## Calculated formation energy and density of states near the Fermi level for crystals of space group P3m1 that contain silicon

Using Quantum ESPRESSO with PBE, the formation energy and density of states near the Fermi level were calculated for 8 crystals of space group P3m1 that contain silicon, and the results are collected in the table below.

```
crystal      formation energy (eV/atom)  DOS within 0.2 eV of the Fermi level (states/eV per atom)
NiIrRuSi6                         -0.37                                                      0.379
PdPt2Mo3Si3                       -0.01                                                      0.557
Pt2RuMo3Si3                       -0.14                                                      0.389
Si3Ge4Pb                           0.15                                                      0.150
Pt2IrMo3Si3                       -0.16                                                      0.431
Si2Ge3C3                           0.43                                                      0.200
Si3Ge2C                            0.33                                                      0.115
Au7SiGe                            0.09                                                      0.316
```

As a rough trend, the formation energy is lower for crystals whose density of states near the Fermi level is higher. An exception is PdPt2Mo3Si3: its density of states near the Fermi level is higher than that of NiIrRuSi6 (0.557 states/eV per atom against 0.379 states/eV per atom), yet its formation energy is higher (-0.01 eV/atom against -0.37 eV/atom). If the table is split, the 4 crystals that contain germanium give a mean density of states near the Fermi level of 0.195 states/eV per atom, and the remaining crystals give 0.439 states/eV per atom. Among these crystals, the density of states near the Fermi level is highest for PdPt2Mo3Si3 (0.557 states/eV per atom) and lowest for Si3Ge2C (0.115 states/eV per atom).